### Crystals that contain oxygen, calculated density and minimum optical phonon frequency

For 9 crystals that contain oxygen, the density and minimum optical phonon frequency were calculated with MACE-MPA-0+D3(BJ) using MACE 0.3.16. The results are given below. The mean atomic mass is derived from the formula of each crystal and is not a calculated quantity.

\begin{tabular}{lrrrr}
\hline
crystal & structure & density (g/cm³) & mean atomic mass (u) & min. optical phonon at Γ (cm⁻¹) \\
\hline
Si3CO8 & P3m1 & 2.038 & 18.69 & -210 \\
KLiO2 & P6\_3/mmc & 2.449 & 19.51 & -29 \\
KGaGeO4 & P6\_3 & 3.594 & 35.06 & -73 \\
NaGeNO & Pca2\_1 & 4.015 & 31.41 & 113 \\
Sc2SiSnO7 & Cm & 4.050 & 31.70 & 70 \\
Mg3Zn4O7 & Imm2 & 4.406 & 31.89 & 58 \\
Ba2ZnB2O6 & R-3m & 5.365 & 41.60 & 36 \\
LaZrNO2 & Imma & 6.483 & 55.23 & -43 \\
HfVO4 & P-4m2 & 7.895 & 48.90 & -162 \\
\hline
\end{tabular}

Of the crystals listed, NaGeNO has the highest minimum optical phonon frequency (113 cm⁻¹) and Si3CO8 the lowest minimum optical phonon frequency (-210 cm⁻¹). In these data, the minimum optical phonon frequency gives no clear indication of the mean atomic mass. The phonon frequencies are tabulated with imaginary values given as negative numbers. Any negative entry therefore marks the structure as not stable in this form.